# Crystals of three elements: band gap and minimum optical phonon frequency

This table contains band gap and minimum optical phonon frequency of 6 crystals of three elements. The values come from PBE calculations run in VASP.

| crystal | structure | band gap (eV) | min. optical phonon at Γ (cm⁻¹) |
|---|---|---|---|
| VZn2Al | P4/mmm | 0.0 | 155.7 |
| GaAgSi | half-Heusler | 0.0 | 105.0 |
| LiGa2Au | Heusler | 0.0 | 98.0 |
| CdCu2Sn | P-6m2 | 0.0 | 93.6 |
| RbClO4 | F-43m | 5.2 | -54.6 |
| YGaN2 | I4_1/amd | 1.7 | -236.4 |

The minimum optical phonon frequency ranges from -236.4 cm⁻¹ for YGaN2 to 155.7 cm⁻¹ for VZn2Al. Where the minimum optical phonon frequency is higher, the band gap is usually smaller. The tendency does not hold for RbClO4 compared with YGaN2. With minimum optical phonon frequency values of -54.6 cm⁻¹ and -236.4 cm⁻¹, their band gaps are 5.2 eV and 1.7 eV, so the band gap of RbClO4 is larger. PBE usually underestimates band gaps relative to measurement. Where the phonon table gives a negative frequency, the frequency is imaginary, and the structure in this form is not stable.